# Results for crystals that contain oxygen: density, Young's modulus and bulk modulus

Calculated values of density, Young's modulus and bulk modulus are given below for 7 crystals that contain oxygen. All were obtained with MACE-MPA-0 in MACE 0.3.16.

\begin{tabular}{lrrrr}
\hline
crystal & structure & density (g/cm³) & Young's modulus (GPa) & bulk modulus (GPa) \\
\hline
ThHfSi2O8 & I-4m2 & 6.647 & 179.96 & 173 \\
YScV2O6 & P-3m1 & 4.449 & 156.09 & 160 \\
Sr2RuPbO6 & C2/m & 6.971 & 136.46 & 109 \\
HfZn4SnO8 & F-43m & 6.768 & 130.49 & 144 \\
RbMgBO3 & P6\_3/mmc & 3.872 & 98.05 & 89 \\
SiGeC2O8 & P1 & 2.703 & 78.39 & 58 \\
BaSrCd2As4O14 & P1 & 4.903 & 68.81 & 58 \\
\hline
\end{tabular}

A general tendency is seen: as the Young's modulus becomes higher, the bulk modulus mostly becomes higher too. An exception is seen for Sr2RuPbO6 and HfZn4SnO8: Sr2RuPbO6 has the higher Young's modulus of the two (136.46 GPa against 130.49 GPa), yet its bulk modulus is lower (109 GPa against 144 GPa). Of the crystals listed, ThHfSi2O8 has the highest Young's modulus, at 179.96 GPa, and BaSrCd2As4O14 the lowest, at 68.81 GPa.

Some of the crystals considered exist only on paper. Calculations of this kind do not settle whether all of them can be made.